Calculated values of effective hole mass and band gap for crystals of space group P-3m1

Using SIESTA with PBEsol, I obtained the effective hole mass and band gap of 11 crystals of space group P-3m1, listed in the table below.

| crystal | hole mass (mₑ) | band gap (eV) |
|---|---|---|
| HgPb2SeS2 | 0.478 | 0.341 |
| MgPb2SeS2 | 0.232 | 0.379 |
| SrAg2Se2 | 0.208 | 0.594 |
| SrAg2S2 | 0.335 | 0.882 |
| SrAg2Te2 | 0.200 | 0.973 |
| Mg2SnS3 | 0.436 | 0.991 |
| Nb2SnO6 | 1.571 | 1.039 |
| MgAl2C2 | 0.600 | 1.632 |
| Y2SeO2 | 0.627 | 2.051 |
| YAl2InO6 | 1.562 | 2.506 |
| Zr2HfO6 | 0.703 | 3.330 |

- The effective hole mass and the band gap mostly rise together in this table: a larger effective hole mass usually goes with a larger band gap.
- For HgPb2SeS2 and SrAg2Te2, the trend is reversed: HgPb2SeS2 has the larger effective hole mass of the two (0.478 mₑ and 0.200 mₑ), but the band gap of HgPb2SeS2 (0.341 eV) is smaller than that of SrAg2Te2 (0.973 eV).
- A similar departure occurs for Nb2SnO6 relative to Y2SeO2: the effective hole mass is larger for Nb2SnO6 (1.571 mₑ versus 0.627 mₑ), but the band gap is smaller for Nb2SnO6 (1.039 eV versus 2.051 eV).
- The effective hole mass ranges from 0.200 mₑ for SrAg2Te2 to 1.571 mₑ for Nb2SnO6.
- For Nb2SnO6 and YAl2InO6 I obtain nearly equal effective hole masses (1.571 mₑ and 1.562 mₑ) but distinctly different band gaps, namely 1.039 eV and 2.506 eV.
- The effective hole mass decreases monotonically along SrAg2S2 0.335 mₑ, SrAg2Se2 0.208 mₑ, SrAg2Te2 0.200 mₑ, where only one element changes down a group.

Measured band gaps are usually larger than those obtained with PBEsol. Some of the crystals considered here exist only on paper, and these calculations do not establish whether they can be made.